## Computed band gap, mean nearest-neighbour distance and lattice parameter c for a set of crystals of space group R-3c

Using SIESTA at the PW91 level, we calculated the band gap, mean nearest-neighbour distance and lattice parameter c of 15 crystals of space group R-3c. The results are tabulated below.

| crystal | band gap (eV) | mean nearest-neighbour distance (Å) | c (Å) |
|---|---|---|---|
| LaYO3 | 4.207 | 2.2720 | 14.7244 |
| Sr3LiTaO6 | 3.814 | 2.1696 | 11.2731 |
| LaScO3 | 4.006 | 2.1579 | 13.9447 |
| LiNbO3 | 2.361 | 2.0001 | 13.7303 |
| CaCO3 | 4.983 | 1.5206 | 17.2858 |
| Ni3C | 0.000 | 1.8871 | 12.9894 |
| LiTaO3 | 3.117 | 1.9976 | 13.7143 |
| Ni3B | 0.000 | 1.9306 | 13.2441 |
| Sr3LiSbO6 | 2.866 | 2.1947 | 11.3803 |
| TaAgO3 | 1.853 | 2.0958 | 13.8291 |
| AlGaO3 | 2.732 | 1.8705 | 13.1523 |
| Ti2O3 | 0.000 | 2.0158 | 14.0067 |
| YAlO3 | 5.026 | 1.9786 | 12.7777 |
| TaCuO3 | 0.764 | 2.0154 | 14.1506 |
| LaLuO3 | 3.811 | 2.2407 | 14.5102 |

LaYO3 tops the table for mean nearest-neighbour distance with 2.2720 Å, while CaCO3 comes last with 1.5206 Å. There is no obvious connection between the band gap and the mean nearest-neighbour distance of these crystals.